For 11 crystals of space group Pc that contain nitrogen, the lattice parameter a, density and band gap given below were computed with VASP at the r2SCAN level. The mean atomic mass is fixed by the chemical formula and therefore does not depend on the calculations.

```
crystal,mean atomic mass (u),a (Å),density (g/cm³),band gap (eV)
TaNbN2,75.47,4.1084,11.6,0.630
AlGaIn2As2N2,63.03,6.1480,5.5,0.000
ScIn3N4,55.68,5.6491,6.0,1.185
GaIn3N4,58.78,5.5950,6.7,0.395
Zn2SiSnN4,41.70,5.2587,5.9,1.990
ZnCd2WN4,66.26,5.6126,7.7,1.799
Zn2GeSnN4,47.27,5.3386,6.3,1.291
Nb2AsN,68.69,4.4261,7.4,0.000
Mg2SiGeN4,25.67,5.0782,3.8,4.065
Zn2SiGeN4,35.94,5.1109,5.5,3.167
AlIn3N4,53.43,5.5534,6.3,0.820
```

Averaged over the 3 crystals that contain silicon, the band gap is 3.074 eV. The other crystals average 0.765 eV. In general, the mean atomic mass is lower where the band gap is larger, although the relation is not strict. This tendency is not without exceptions. Although ZnCd2WN4 has the larger band gap (1.799 eV against 0.820 eV for AlIn3N4), its mean atomic mass of 66.26 u is higher than that of AlIn3N4, 53.43 u. Another deviation is found for TaNbN2 relative to AlGaIn2As2N2. Despite a larger band gap (0.630 eV versus 0.000 eV), TaNbN2 has a mean atomic mass of 75.47 u, which is higher than the 63.03 u obtained for AlGaIn2As2N2.